Using SIESTA with vdW-DF-cx, we obtained the band gap, lattice parameter a and lattice parameter b of 6 crystals of space group Pmmn that contain bromine, listed in the table below.

| crystal | band gap (eV) | a (Å) | b (Å) |
|---|---|---|---|
| LuSBr | 2.489 | 3.894 | 5.2661 |
| InBrO | 1.884 | 3.668 | 4.1141 |
| GaSBr | 1.330 | 3.550 | 5.1156 |
| CrSBr | 0.165 | 3.500 | 4.6948 |
| CoSBr | 0.000 | 3.382 | 4.3863 |
| NiSBr | 0.000 | 3.359 | 4.6521 |

LuSBr reaches the largest lattice parameter a in the table (3.894 Å), while NiSBr has the smallest (3.359 Å). In most pairs of crystals, the one with the larger lattice parameter a also has the larger band gap.